This table holds calculated volume per atom and density for 13 crystals of three elements. The method was r2SCAN, and the program was VASP. Mean atomic mass comes from the formula, not from the calculations.

```json
[
  {"crystal": "Cu3HgC", "structure": "Pm-3m", "mean atomic mass (u)": 81, "volume per atom (Å³)": 12.6, "density (g/cm³)": 10.628},
  {"crystal": "FeNi6Sn", "structure": "P4/mmm", "mean atomic mass (u)": 66, "volume per atom (Å³)": 11.7, "density (g/cm³)": 9.310},
  {"crystal": "SnPbTe2", "structure": "R3m", "mean atomic mass (u)": 145, "volume per atom (Å³)": 35.3, "density (g/cm³)": 6.830},
  {"crystal": "Zn3CdO4", "structure": "I-42m", "mean atomic mass (u)": 47, "volume per atom (Å³)": 12.9, "density (g/cm³)": 6.003},
  {"crystal": "ZnRu2Sn", "structure": "P4/mmm", "mean atomic mass (u)": 97, "volume per atom (Å³)": 14.9, "density (g/cm³)": 10.729},
  {"crystal": "InB2Sb3", "structure": "Imm2", "mean atomic mass (u)": 84, "volume per atom (Å³)": 22.9, "density (g/cm³)": 6.075},
  {"crystal": "Cd2AsCl", "structure": "R3m", "mean atomic mass (u)": 84, "volume per atom (Å³)": 29.6, "density (g/cm³)": 4.706},
  {"crystal": "Y2MgTe4", "structure": "P-6m2", "mean atomic mass (u)": 102, "volume per atom (Å³)": 40.4, "density (g/cm³)": 4.184},
  {"crystal": "GaInP2", "structure": "P3m1", "mean atomic mass (u)": 62, "volume per atom (Å³)": 22.9, "density (g/cm³)": 4.460},
  {"crystal": "LaScN2", "structure": "P4/mmm", "mean atomic mass (u)": 53, "volume per atom (Å³)": 15.4, "density (g/cm³)": 5.701},
  {"crystal": "Pd3Pt5Mo4", "structure": "C2", "mean atomic mass (u)": 140, "volume per atom (Å³)": 15.0, "density (g/cm³)": 15.438},
  {"crystal": "Nb6AlSb", "structure": "F4_132", "mean atomic mass (u)": 88, "volume per atom (Å³)": 17.9, "density (g/cm³)": 8.174},
  {"crystal": "Cs4NCl", "structure": "P-43m", "mean atomic mass (u)": 97, "volume per atom (Å³)": 64.2, "density (g/cm³)": 2.503}
]
```

Top of the range in density: Pd3Pt5Mo4, 15.438 g/cm³. Bottom: Cs4NCl, 2.503 g/cm³. A higher density usually goes with a smaller volume per atom in this table. Not all pairs follow the trend. SnPbTe2 has a higher density than LaScN2 (6.830 g/cm³ vs. 5.701 g/cm³). Its volume per atom is larger, though: 35.3 Å³ vs. 15.4 Å³. The mean atomic mass is 145 u for SnPbTe2 and 53 u for LaScN2. The heavier atoms outweigh the larger volume per atom. That is why SnPbTe2 is the denser crystal.